# Density of states near the Fermi level and distance to the site's neighbours calculated for point defects in crystals that contain zirconium

We report here the density of states near the Fermi level and distance to the site's neighbours of 9 point defects in crystals that contain zirconium, as calculated at the PBEsol level in VASP 6.6.1.

\begin{tabular}{lrrrr}
\hline
crystal & crystal structure & defect & DOS within 0.4 eV of the Fermi level (states/eV per atom) & mean distance to neighbours (Å) \\
\hline
Zr2TiPdSi4 & Pm & 6.25\% Ge & 0.437 & 2.82 \\
ZrN & NiAs type & 12.5\% Hf & 0.265 & 2.25 \\
ZrCuSi2 & P4/nmm & 12.5\% Ta & 0.307 & 2.80 \\
Zr3HfN4 & C2/m & 6.25\% C & 0.323 & 2.26 \\
Zr2HfN3 & P-3m1 & 8.33\% O & 0.311 & 2.32 \\
ZrHfSi2 & Amm2 & As-doped, cell of 24 atoms & 0.367 & 2.71 \\
Zr2CuSb3 & P-4m2 & Sn-doped, cell of 24 atoms & 0.587 & 2.87 \\
ZrTiCN & R3m & 14.3\% Sn & 0.292 & 2.25 \\
Zr2CuAgSi4 & P-4m2 & Cd-doped, cell of 32 atoms & 0.314 & 2.63 \\
\hline
\end{tabular}

The density of states near the Fermi level and the distance to the site's neighbours broadly increase together across the table. The comparison of Zr3HfN4 with 6.25% C with ZrCuSi2 with 12.5% Ta runs counter to this trend. Although Zr3HfN4 with 6.25% C has the higher density of states near the Fermi level of the two (0.323 states/eV per atom against 0.307 states/eV per atom), its distance to the site's neighbours is smaller (2.26 Å against 2.80 Å). Separating the table into the 4 crystals that contain nitrogen and the others gives mean distances to the site's neighbours of 2.27 Å and 2.77 Å respectively.